### Films that contain sodium: minimum direct gap and ionisation energy

Here we have 6 films that contain sodium. For each one, the minimum direct gap and ionisation energy were calculated with LDA in Quantum ESPRESSO. The atoms were not relaxed in these runs. That step had been done before, with r2SCAN.

| crystal | crystal structure | film | minimum direct gap (eV) | ionisation energy (eV) |
|---|---|---|---|---|
| Na3Sb(0001) | P6_3/mmc | 19.1 Å | 0.4 | 3.011 |
| NaSbO2(001) | C2/c | 10.9 Å | 1.7 | 5.036 |
| Na2PtH6(110) | Fm-3m | 7.7 Å | 3.6 | 6.315 |
| NaReO4(001) | I4_1/a | 11.5 Å | 3.5 | 8.342 |
| NaMoO3F(010) | P2_1/m | 7.4 Å | 3.2 | 8.413 |
| NaBF4(100) | Cmcm | 6.8 Å | 7.9 | 9.720 |

- In the table, NaBF4(100) has the largest minimum direct gap. That value is 7.9 eV. At the other end sits Na3Sb(0001), with 0.4 eV.
- The minimum direct gap and the ionisation energy tend to move together. A larger minimum direct gap usually comes with a higher ionisation energy. There can be exceptions.
- Not every pair follows this. For Na2PtH6(110), the minimum direct gap is 3.6 eV, above the 3.2 eV of NaMoO3F(010). But the ionisation energy of Na2PtH6(110) is 6.315 eV, which is lower than the 8.413 eV of NaMoO3F(010).